### Crystals that contain manganese: volume per atom and net spin moment per atom

We calculated the volume per atom and net spin moment per atom of 15 crystals that contain manganese with PBE, using VASP. The results are given in the table. Mean atomic masses are taken from the formulas, not from the calculations.

```
crystal	structure	mean atomic mass (u)	volume per atom (Å³)	net moment per atom (μB)
MnNi9Pt2	P4/mmm	81.11	11.96	0.8
LiMnO2	R-3m	23.47	9.33	1.0
Mn3FeB3	Cmcm	36.16	8.70	0.9
MnCuPb2O4	P4/mmm	74.61	15.02	0.0
MnB12AsC	Ima2	18.11	8.33	0.3
HfMn2Si2	Pbcm	68.91	13.55	0.4
La16Mn2Al11	P-62m	90.66	27.89	0.2
Ti5Mn4Bi4	R3m	99.62	19.21	0.3
Hf9Mn4As	P6_3/mmc	135.79	18.54	0.2
MnW4Si	P4/mcc	136.40	14.69	0.1
Y4Mn3Ga16	P4/mmm	71.13	18.22	0.3
Mg2MnPt5B2	P4/mbm	110.06	13.94	0.4
BaLaMn2Sb4	I4mm	109.14	28.25	0.0
Mn3Ga	Fm-3m	58.63	11.89	1.0
MnFeCoNi2	Pc	57.42	11.57	1.7
```

In general, a larger net spin moment per atom goes with a smaller volume per atom, with some exceptions. For MnNi9Pt2 and MnB12AsC the order is not as expected. MnNi9Pt2 has a larger net spin moment per atom (0.8 μB against 0.3 μB) and a larger volume per atom (11.96 Å³ against 8.33 Å³).